Computed Fermi velocity and formation energy for crystals that contain tungsten

The Fermi velocity and formation energy shown here for 19 crystals that contain tungsten come from r2SCAN calculations run in the unnamed plane-wave code.

| crystal | structure | mean Fermi velocity (×10⁵ m/s) | formation energy (eV/atom) |
|---|---|---|---|
| TiWSi | P3m1 | 2.3 | 0.07 |
| TiWN2 | P-6m2 | 2.6 | −1.16 |
| NiW | CsCl type | 3.1 | 0.40 |
| Ti2NiW | P4/mmm | 3.5 | −0.19 |
| NiAgW2 | Pmmm | 4.0 | 0.54 |
| Al2NiW | Heusler | 4.0 | −0.01 |
| CuIrWMo | Pmm2 | 4.3 | −0.02 |
| AgPtW2 | Pmm2 | 4.4 | 0.27 |
| VWCO | R3m | 4.4 | −0.77 |
| CuW | Pmma | 4.8 | 0.38 |
| TaAl2W | P4/mmm | 5.3 | −0.07 |
| TaWGe | P3m1 | 5.5 | 0.33 |
| TaVW2 | P4/mmm | 5.7 | −0.03 |
| VW | CsCl type | 5.8 | −0.08 |
| TaNbW2 | Cmm2 | 5.9 | −0.04 |
| AgW3 | Cu3Au type | 6.8 | 0.59 |
| TaWMo2 | F-43m | 7.6 | −0.10 |
| NbWMo | P3m1 | 8.1 | −0.07 |
| AlIr2W | P4/mmm | 8.8 | −0.66 |

AgW3 comes out on top for formation energy with 0.59 eV/atom, while TiWN2 sits at the bottom with −1.16 eV/atom. Knowing the formation energy of a crystal here doesn't tell you much about its Fermi velocity. On average, the formation energy is 0.47 eV/atom for the 3 crystals that contain silver and −0.13 eV/atom for the rest.